Results for crystals of three elements: volume per atom, elastic constant C13 and elastic constant C44

For 14 crystals of three elements, the volume per atom, elastic constant C13 and elastic constant C44 were calculated with PET-OMAD-S using UPET. The results are tabulated below. The mean atomic mass in the table was not a calculated result but followed from the formula.

```
crystal   structure  mean atomic mass (u)  volume per atom (Å³)  C13 (GPa)  C44 (GPa)
Cu2HgBr4      I-42m                    92                26.536      13.77        7.5
HfNbC2        P-6m2                    74                12.035     118.33       14.6
K3Cu3As2       R-3m                    57                23.659      18.55       17.8
In3Sb2As       P3m1                   110                32.439      25.96       18.0
MgSiGe          R3m                    42                19.619      36.58       28.9
Zn3BeS4        P3m1                    42                17.978      46.05       32.1
Si14GePb      P-42m                    42                21.121      59.32       52.6
NbV5C3         P31m                    43                11.132     115.90       57.8
Al2Cu4Pt        R3m                    72                13.126      92.79       61.0
TiTaAl2      P4/mmm                    71                15.952      89.79      117.8
InAlN2       P4/nmm                    42                10.636     122.20      138.2
TiB12C2        R-3m                    13                 7.643      48.99      148.2
YSc4N5         R-3m                    34                11.751      88.38      155.7
TaV5N6        P-62m                    43                 8.696     168.20      180.7
```

Across the table, the elastic constant C13 ranged from 13.77 GPa for Cu2HgBr4 to 168.20 GPa for TaV5N6. The elastic constant C13 mostly fell as the volume per atom rose across the table. An exception appeared between HfNbC2 and TiB12C2. The volume per atom was 12.035 Å³ for HfNbC2 and 7.643 Å³ for TiB12C2, but the elastic constant C13 was 118.33 GPa and 48.99 GPa, so the elastic constant C13 of HfNbC2 was higher.